## Density, mean nearest-neighbour distance and formation energy computed for crystals of four elements

For 12 crystals of four elements, density, mean nearest-neighbour distance and formation energy were calculated with PBE using VASP 6.6.1 and are tabulated below. Mean atomic masses follow from the formulas, not from the calculations.

```
crystal,mean atomic mass (u),density (g/cm³),mean nearest-neighbour distance (Å),formation energy (eV/atom)
Mg2Zn3Hg3S8 (P3m1),69,4.90,2.44,-0.67
Y2GaCd2As (Amm2),91,6.62,2.95,-0.58
Zn2GaCuSe4 (I-42m),72,5.20,2.45,-0.59
Al2GaIn9As12 (Cm),86,5.06,2.60,-0.27
Li2MgGe2Pb (R3m),65,4.79,2.72,-0.17
Sn3TeSeS (Cm),99,5.54,2.86,-0.34
CsBiP2Se6 (P2_1),88,4.53,2.42,-0.43
HfTi2Mo3N6 (P3m1),54,8.74,2.15,-0.92
Co2Ni8PdPt (Pm),74,10.46,2.46,0.00
CaZn2SnO4 (C2/m),44,5.52,2.19,-1.53
Ti2TaNiSi4 (Pm),56,6.45,2.42,-0.50
Ta3Nb3S4O4 (Pm),72,7.13,2.24,-1.41
```

The mean nearest-neighbour distance is largest for Y2GaCd2As (2.95 Å) and smallest for HfTi2Mo3N6 (2.15 Å). Where the mean atomic mass is higher, the mean nearest-neighbour distance is mostly larger as well. The trend does not hold for CsBiP2Se6 and Li2MgGe2Pb. CsBiP2Se6 has the higher mean atomic mass, 88 u against 65 u, but its mean nearest-neighbour distance is smaller, 2.42 Å against 2.72 Å.